A table of crystals that contain bromine with their minimum direct gaps

Let us work through a set of 11 crystals that contain bromine. Their minimum direct gaps were calculated with PySCF at the HSE06 level and are listed below. All crystal structures were first relaxed with PBE, and the calculations were then done on those structures. One column is different: the mean atomic mass is simply taken from the formula of each crystal.

```
crystal     structure  minimum direct gap (eV)  mean atomic mass (u)
LiBr        rock salt                     6.00                    43
K3BrCl2         P-6m2                     5.45                    45
K3IBr2          P-3m1                     4.65                    67
K3I2Br          P-3m1                     4.52                    75
RbBr        rock salt                     5.33                    83
Ag4Br3Cl        Pm-3m                     3.60                    88
LaBr3          P6_3/m                     4.56                    95
CsBa2AsBr2      P-6m2                     1.52                   107
Cs4I3Br         Im-3m                     4.47                   124
CsTlIBr        P4/mmm                     3.42                   136
TlBr        rock salt                     2.87                   142
```

As a rule, a larger minimum direct gap tends to come with a lower mean atomic mass in this table, though not in every case. Compare CsTlIBr and CsBa2AsBr2. CsTlIBr has the larger minimum direct gap, 3.42 eV against 1.52 eV. But its mean atomic mass, 136 u, is higher than the 107 u of CsBa2AsBr2. Compare K3I2Br and Cs4I3Br. Their minimum direct gap is nearly the same (4.52 eV and 4.47 eV), but their mean atomic mass differs clearly: 75 u against 124 u.